**Lattice parameter b and lattice parameter a across a set of crystals of space group P2_1 that contain germanium**

The table below lists the lattice parameter b and lattice parameter a of 9 crystals of space group P2_1 that contain germanium, all calculated with PBE in CP2K.

| crystal | b (Å) | a (Å) |
|---|---|---|
| Ni2SiGe | 4.544 | 4.66 |
| CoNiSiGe | 4.591 | 4.57 |
| NiRuSiGe | 4.688 | 4.69 |
| Pd2SiGe | 4.754 | 5.01 |
| NiRuGe2 | 4.857 | 4.77 |
| CoIrGe2 | 4.869 | 4.87 |
| PdPtGe2 | 5.018 | 5.13 |
| SiGeN2O | 5.022 | 5.41 |
| Ni4Si3Ge | 5.703 | 5.29 |

The lattice parameter b ranges from 4.544 Å for Ni2SiGe to 5.703 Å for Ni4Si3Ge. The lattice parameter a and the lattice parameter b broadly rise together. Where the lattice parameter a is larger, the lattice parameter b is usually larger too. A counterexample is provided by Ni2SiGe, whose lattice parameter a of 4.66 Å is larger than the 4.57 Å of CoNiSiGe, while its lattice parameter b of 4.544 Å is smaller than that of CoNiSiGe, which is 4.591 Å.